## Calculated densities of states near the Fermi level of crystals of three elements

These are calculated values, not measured ones: densities of states near the Fermi level for 18 crystals of three elements, computed with PBEsol using GPAW. The calculations do not produce the mean atomic mass. It is taken from the formula.

```
crystal            DOS within 0.2 eV of the Fermi level (states/eV per atom)  mean atomic mass (u)
Si3Sn2Pb3 (P3m1)                                                        0.15                   118
NbAlC2 (P3m1)                                                           0.16                    36
Si2Sn3Pb3 (Pmm2)                                                        0.19                   129
Nb3MoN4 (Pmm2)                                                          0.24                    54
LiIn2Pt (Heusler)                                                       0.25                   108
Li3Mg2Bi2 (C2/m)                                                        0.29                    70
InAg2Sn (P2_1/m)                                                        0.33                   112
TiSbO3 (P4mm)                                                           0.35                    44
CsCo2As2 (I4/mmm)                                                       0.42                    80
BeGaPt2 (Heusler)                                                       0.45                   117
SnSbF (P-6m2)                                                           0.47                    86
Ni3Pd3Sn2 (Pmm2)                                                        0.55                    92
ZrGa2Fe2 (I4/mmm)                                                       0.59                    68
Ba2SnTe4 (I4/mmm)                                                       0.75                   129
Fe3WSb4 (P2/m)                                                          0.80                   105
CsFe2As2 (I4/mmm)                                                       0.81                    79
VCo2Pb (Heusler)                                                        1.11                    94
ZrAlCu (Imma)                                                           1.15                    61
```

The mean atomic mass does not follow the density of states near the Fermi level in any clear way across these crystals.